## Calculated maximum atomic spin moment, degree of spin polarisation near the Fermi level and density of states near the Fermi level for crystals of space group Immm

Calculations with r2SCAN in the unnamed code give the maximum atomic spin moment, degree of spin polarisation near the Fermi level and density of states near the Fermi level of the 7 crystals of space group Immm shown in the table. The geometries used here come from an earlier relaxation with PBEsol.

```
crystal    max. spin moment of an atom (μB)  degree of spin polarisation (%)  DOS within 0.2 eV of the Fermi level (states/eV per atom)
Sr3Fe2O5                              2.901                             43.9                                                      0.248
Hf2TiSe6                              0.743                             53.9                                                      0.357
Hf2TiS6                               0.221                             61.2                                                      0.365
Fe2MoB4                               1.108                             44.9                                                      0.396
MnFeNi5Pt                             3.579                             35.7                                                      0.458
Fe2Ni                                 2.872                             61.2                                                      0.651
Ni2Pt                                 0.885                             74.3                                                      1.119
```

Reading down the maximum atomic spin moment column, the largest value is that of MnFeNi5Pt, 3.579 μB, and the smallest value is that of Hf2TiS6, 0.221 μB. In general, the higher the degree of spin polarisation near the Fermi level, the smaller the maximum atomic spin moment, although the trend is not strict. An exception: Fe2Ni has a higher degree of spin polarisation near the Fermi level than Hf2TiSe6 (61.2 % and 53.9 %), but the maximum atomic spin moment of Fe2Ni, 2.872 μB, is larger than that of Hf2TiSe6, 0.743 μB. The mean maximum atomic spin moment is 2.615 μB over the 4 crystals that contain iron and 0.616 μB over the rest.